**Crystals that contain oxygen, minimum direct gap, refractive index and birefringence**

Calculated values of the minimum direct gap, refractive index and birefringence follow for 13 crystals that contain oxygen. The method is PBEsol, and the program is VASP.

```
crystal,minimum direct gap (eV),long-wavelength refractive index,"birefringence, extraordinary less ordinary index"
KClO4 (P4_2/nmc),5.5,1.48,0.00
Mg2GeO4 (I-42d),3.3,1.74,-0.01
MgBeO2 (P3m1),4.5,1.77,-0.01
LiScO2 (R-3m),3.8,1.94,-0.30
ZnSiO3 (R32),3.6,1.98,-0.05
SrHfO3 (cubic perovskite),4.0,2.11,0.00
ZrGe2SnO6 (R3m),2.6,2.23,-0.06
Ba2NbBiO6 (I4/m),2.2,2.46,0.01
HfTiO4 (P4/nbm),3.0,2.46,0.14
ZrHfPb2O6 (I4mm),2.6,2.48,-0.07
ScVO4 (I4_1/a),2.3,2.49,-0.17
CdTiO3 (R3c),2.5,2.54,-0.16
TaAgO3 (R-3c),1.8,2.64,0.01
```

A higher refractive index generally goes with a smaller minimum direct gap. An exception: SrHfO3, with a higher refractive index than Mg2GeO4 (2.11 against 1.74), has a minimum direct gap of 4.0 eV, which is larger than the 3.3 eV of Mg2GeO4. In the table, KClO4 has the largest minimum direct gap, at 5.5 eV, and TaAgO3 has the smallest minimum direct gap, at 1.8 eV.

Calculations of this kind do not show whether all of these crystals can be made. Some of them exist only on paper.